Calculations with PBE in the unnamed plane-wave code provided the mean nearest-neighbour distance, density and formation energy of 15 crystals of space group I4/mmm, which are listed in the table below.

| crystal | mean nearest-neighbour distance (Å) | density (g/cm³) | formation energy (eV/atom) |
|---|---|---|---|
| CaPb2Cl6 | 2.7911 | 4.02 | -1.457 |
| Co2NiCu11Pt2 | 2.5497 | 10.67 | 0.025 |
| Hf2TiCN2 | 2.2128 | 10.81 | -1.465 |
| Y2ScGaN4 | 2.3202 | 5.53 | -1.153 |
| Y2ScBN4 | 1.9641 | 4.76 | -0.635 |
| Na4LiF5 | 2.2131 | 2.63 | -2.724 |
| Ba4Hf2TiNbO12 | 2.2139 | 7.23 | -3.140 |
| TaAl3 | 2.7286 | 6.82 | -0.320 |
| Ba2Hf2S5O | 2.5597 | 5.77 | -2.060 |
| YAg2 | 3.0462 | 7.77 | -0.343 |
| Zn6SnSe7 | 2.6348 | 6.13 | -0.385 |
| Ba2MnMoO6 | 2.1568 | 6.29 | -2.356 |
| Tl2FePb2O6 | 2.2461 | 9.63 | -0.830 |
| ZrV2N3 | 2.0254 | 6.42 | -1.134 |
| Be12Co | 2.1248 | 2.65 | -0.039 |

Of all entries, Hf2TiCN2 shows the highest density and Na4LiF5 the lowest, with values of 10.81 g/cm³ and 2.63 g/cm³. Here the density varies without clear regard to the mean nearest-neighbour distance.

With PBE, calculated volumes are usually slightly too large, and the densities correspondingly slightly too low. Calculations of this kind do not show whether all of these crystals can be made, and some of them exist only on paper.